## Calculated work function, surface energy and mean nearest-neighbour distance of films that contain silicon

Listed here are 11 films that contain silicon with their work function, surface energy and mean nearest-neighbour distance. I obtained every value from PBEsol calculations run in VASP.

| crystal | crystal structure | film | work function (eV) | surface energy (J/m²) | mean nearest-neighbour distance (Å) |
|---|---|---|---|---|---|
| BSi2As(110) | I-42d | 5.4 Å | 4.6 | 1.6 | 2.04 |
| LaSi(010) | Pnma | 5.9 Å | 3.1 | 1.1 | 2.75 |
| Ti2CoPtSi2(010) | P2_1/m | 7.4 Å | 4.6 | 2.7 | 2.33 |
| CaPd2Si2(100) | I4/mmm | 6.2 Å | 4.0 | 1.3 | 2.52 |
| NiPdSi2(001) | P2_1 | 4.6 Å | 4.8 | 0.9 | 2.38 |
| CoNiSi2(100) | P2_1 | 8.8 Å | 5.0 | 2.3 | 2.25 |
| NbWSi4(100) | C2/m | 4.0 Å | 4.4 | 2.4 | 2.51 |
| TiSi(100) | Cmmm | 16.3 Å | 3.9 | 1.7 | 2.61 |
| ZrWSi2(010) | Pmc2_1 | 5.0 Å | 4.1 | 2.1 | 2.51 |
| PdIrSi2(100) | Pmn2_1 | 5.2 Å | 4.9 | 2.0 | 2.35 |
| Ni2Pd3PtSi3(010) | Amm2 | 21.1 Å | 4.8 | 2.1 | 2.35 |

The work function ranges from 3.1 eV for LaSi(010) to 5.0 eV for CoNiSi2(100). I see a general tendency for the work function to decrease as the mean nearest-neighbour distance increases. PdIrSi2(100) goes against this. Its mean nearest-neighbour distance is larger than that of BSi2As(110) (2.35 Å against 2.04 Å), yet its work function is larger (4.9 eV against 4.6 eV). Another case I noted: the mean nearest-neighbour distance of NiPdSi2(001) is larger than that of Ti2CoPtSi2(010) (2.38 Å and 2.33 Å), while its work function, at 4.8 eV, is larger than the 4.6 eV I obtained for Ti2CoPtSi2(010).